**Results for crystals that contain scandium: volume per atom and density**

The table below lists the volume per atom and density of 11 crystals that contain scandium, which I calculated with MACE-MPA-0 in MACE. Unlike the other columns, the mean atomic mass was not calculated but obtained from the formula.

```
crystal             volume per atom (Å³)  density (g/cm³)  mean atomic mass (u)
Sc3Al2N5 (C2/m)                     10.3            4.159                  25.9
Y3ScSi6N8O6 (Cm)                    11.8            4.029                  28.7
Sc2ZnO4 (spinel)                    12.2            4.247                  31.3
Sc2MoN2O2 (P-6m2)                   12.6            4.624                  35.1
ScAl2GaP4 (P4/mmm)                  17.1            3.550                  36.6
Sc2AlBiO6 (R-3)                     12.6            5.540                  42.2
LuYSc2O6 (P4/mmm)                   12.8            5.828                  45.0
La2ScGaO6 (R-3)                     12.8            6.351                  48.8
ScIn2N3 (P-3m1)                     12.5            7.010                  52.8
ScInSeO2 (P2/m)                     17.5            5.125                  54.1
ScRh (CsCl type)                    16.8            7.316                  73.9
```

The mean atomic mass and the density mostly rise together in this table: a higher mean atomic mass usually goes with a higher density. This does not hold for ScAl2GaP4 and Sc3Al2N5. Although the mean atomic mass of ScAl2GaP4 is higher (36.6 u compared with 25.9 u), its density of 3.550 g/cm³ is lower than the 4.159 g/cm³ of Sc3Al2N5. Although the atoms of ScAl2GaP4 are heavier on average, it is the less dense of the two because they take up more room: 17.1 Å³ per atom against 10.3 Å³ for Sc3Al2N5. The density ranges from 3.550 g/cm³ for ScAl2GaP4 to 7.316 g/cm³ for ScRh. The mean density is 4.416 g/cm³ among the 3 crystals that contain aluminium and 5.566 g/cm³ among the others.